The table below lists the density and lattice parameter a of 7 crystals of space group Pm-3, calculated with PBE in CP2K 2026.2. Unlike the other columns, the mean atomic mass is not a result of the calculations but is obtained from the formula of each crystal. It is known that PBE slightly overestimates volumes and, accordingly, underestimates densities.

| crystal | mean atomic mass (u) | density (g/cm³) | a (Å) |
|---|---|---|---|
| NaScPd6O8 | 52 | 7.2 | 5.786 |
| NaLuPd6O8 | 60 | 8.1 | 5.817 |
| Zr6ZnNi | 84 | 6.9 | 5.445 |
| Nb6AlIn | 87 | 8.0 | 5.262 |
| SrCaPt6O8 | 89 | 11.5 | 5.908 |
| Nb6SiPb | 99 | 9.1 | 5.252 |
| Ta6GeSn | 160 | 14.6 | 5.254 |

The highest density in the table belongs to Ta6GeSn, with 14.6 g/cm³. At the other end of the range lies Zr6ZnNi, with 6.9 g/cm³. A positive relation between density and mean atomic mass is apparent. Crystals whose density is higher generally have a higher mean atomic mass, though not in every case.

NaScPd6O8 and Zr6ZnNi go against this tendency. NaScPd6O8 has the higher density of the two (7.2 g/cm³ against 6.9 g/cm³). Yet its mean atomic mass is lower: 52 u against 84 u. The atoms of Zr6ZnNi take up more room than those of NaScPd6O8, at 20.2 Å³ against 12.1 Å³ per atom. This is why Zr6ZnNi has the lower density although its atoms are heavier.